Using SIESTA and WC, we determined the maximum zone-centre phonon frequency without LO shift, density of states near the Fermi level and minimum optical phonon frequency of 9 crystals of three elements. The table summarizes these results.

| crystal | max. phonon at Γ, no LO shift (cm⁻¹) | DOS within 0.2 eV of the Fermi level (states/eV per atom) | min. optical phonon at Γ (cm⁻¹) |
|---|---|---|---|
| SnSO (P4/nmm) | 585.82 | 0.5 | -52.2 |
| AgAuSn3 (C2) | 166.73 | 0.4 | 10.4 |
| Zn2TeSe (P4/mmm) | 174.53 | 0.4 | 36.1 |
| Sn2SeS (P3m1) | 212.80 | 0.1 | 47.4 |
| TaTeF2 (P4/mmm) | 550.06 | 0.5 | 59.6 |
| VTeF2 (P4/mmm) | 603.86 | 0.9 | 61.8 |
| Li2NbSe2 (P-4m2) | 410.48 | 1.1 | 70.2 |
| Ta2Al3Co (R-3m) | 563.13 | 0.8 | 97.8 |
| CuPtSn2 (P-3m1) | 226.03 | 0.4 | 100.5 |

- The density of states near the Fermi level tended to rise with the maximum zone-centre phonon frequency without LO shift.
- One deviation concerned SnSO and Li2NbSe2. Although SnSO had the higher maximum zone-centre phonon frequency without LO shift, with 585.82 cm⁻¹ against 410.48 cm⁻¹, its density of states near the Fermi level (0.5 states/eV per atom) was lower than that of Li2NbSe2 (1.1 states/eV per atom).
- The calculations placed Li2NbSe2 at the top of the range in density of states near the Fermi level, with 1.1 states/eV per atom, and Sn2SeS at the bottom, with 0.1 states/eV per atom.

Imaginary phonon frequencies were listed as negative values in the table, and their presence showed that the structure was unstable in the form considered.